Each row of the table is one of 8 films with (10-10) faces. The minimum direct gap, ionisation energy and electron affinity are given for each. The calculations used LDA and were run in SIESTA 5.4.2.

| crystal | crystal structure | film | minimum direct gap (eV) | ionisation energy (eV) | electron affinity (eV) |
|---|---|---|---|---|---|
| GeSn(10-10) | wurtzite | 7.4 Å, H-capped | 0.97 | 4.558 | 3.63 |
| K2BrCl(10-10) | R-3m | 7.6 Å | 2.82 | 4.940 | 2.12 |
| CaMgS2(10-10) | R-3m | 4.5 Å | 2.34 | 5.061 | 2.73 |
| InP(10-10) | wurtzite | 10.9 Å | 1.09 | 5.246 | 4.16 |
| MgZnSe2(10-10) | P6_3mc | 7.2 Å | 2.08 | 6.100 | 4.06 |
| ZnSe(10-10) | – | 10 Å, Se at the surface | 1.81 | 6.123 | 4.32 |
| Al2S3(10-10) | R-3c | 7.0 Å | 2.12 | 6.147 | 4.10 |
| ZnO(10-10) | wurtzite | 5.6 Å | 1.53 | 6.284 | 4.75 |

Now compare ionisation energy and electron affinity. Crystals with a higher ionisation energy mostly have a larger electron affinity as well. This is a tendency, not a strict rule. Here is a case that breaks the rule. K2BrCl(10-10) has an ionisation energy of 4.940 eV, GeSn(10-10) one of 4.558 eV. So the ionisation energy is higher for K2BrCl(10-10). Its electron affinity is 2.12 eV, though, and that is smaller than 3.63 eV for GeSn(10-10).